For 8 crystals that contain titanium, the table gives the minimum optical phonon frequency, maximum zone-centre phonon frequency without LO shift and volume per atom. These are calculated values, obtained with r2SCAN in the unnamed plane-wave code.

| crystal | structure | min. optical phonon at Γ (cm⁻¹) | max. phonon at Γ, no LO shift (cm⁻¹) | volume per atom (Å³) |
|---|---|---|---|---|
| TiGeN2O | Cc | 135 | 893.72 | 15.37 |
| ZrHfTi2O8 | Cmm2 | 19 | 802.52 | 11.54 |
| LiLaZrTiO6 | P2/m | -255 | 797.06 | 12.46 |
| Ti2SnPb3O9 | Cm | -34 | 793.40 | 13.05 |
| TiNbN2 | P-3m1 | 127 | 687.16 | 10.09 |
| TiAl2Ir | I-4m2 | 141 | 380.48 | 14.69 |
| ZrTi3Ge2 | I4mm | 117 | 322.38 | 17.20 |
| TiTaCo6 | P-6m2 | 126 | 311.19 | 11.42 |

The maximum zone-centre phonon frequency without LO shift is highest for TiGeN2O, at 893.72 cm⁻¹, and lowest for TiTaCo6, at 311.19 cm⁻¹. If we sort the crystals by minimum optical phonon frequency, their maximum zone-centre phonon frequency without LO shift follows no clear pattern. The minimum optical phonon frequency hardly differs between TiNbN2 (127 cm⁻¹) and TiTaCo6 (126 cm⁻¹). Their maximum zone-centre phonon frequencies without LO shift, however, are quite different, 687.16 cm⁻¹ against 311.19 cm⁻¹. The 4 crystals that contain oxygen have a mean maximum zone-centre phonon frequency without LO shift of 821.67 cm⁻¹, the others one of 425.30 cm⁻¹.

A negative phonon frequency in a table like this one is the usual way of writing an imaginary frequency. Such a frequency indicates that the structure is unstable in the form in which it was computed. Some of these crystals exist only on paper, and calculations like these do not show which of them can be made.